**The energy above the bulk, mean nearest-neighbour distance, band gap and layer spacing of sheets that contain chlorine**

Listed below are the energy above the bulk, mean nearest-neighbour distance, band gap and layer spacing of 6 sheets that contain chlorine, as calculated in SIESTA with optB88-vdW.

```
crystal        form  energy above the bulk (J/m²)  mean nearest-neighbour distance (Å)  band gap (eV)  layer spacing (Å)
FeClO      2 layers                          0.31                               2.0785            0.0             7.8329
FeCl3      2 layers                          0.31                               2.4113            0.3             5.7480
NbS2Cl2    2 layers                          0.39                               2.3627            1.4             6.2025
NiICl      3 layers                          0.42                               2.5628            0.0             6.0566
TiCl3      2 layers                          0.38                               2.4282            0.0             5.7929
ZrSnN2Cl2  2 layers                          0.31                               2.3496            1.1             9.4599
```

Among these crystals, the mean nearest-neighbour distance is largest for NiICl (2.5628 Å) and smallest for FeClO (2.0785 Å). A tendency can be observed for the mean nearest-neighbour distance to be smaller in crystals whose layer spacing is larger, though not without exceptions. NiICl departs from this tendency: its layer spacing is larger than that of FeCl3 (6.0566 Å against 5.7480 Å), yet its mean nearest-neighbour distance is larger (2.5628 Å against 2.4113 Å).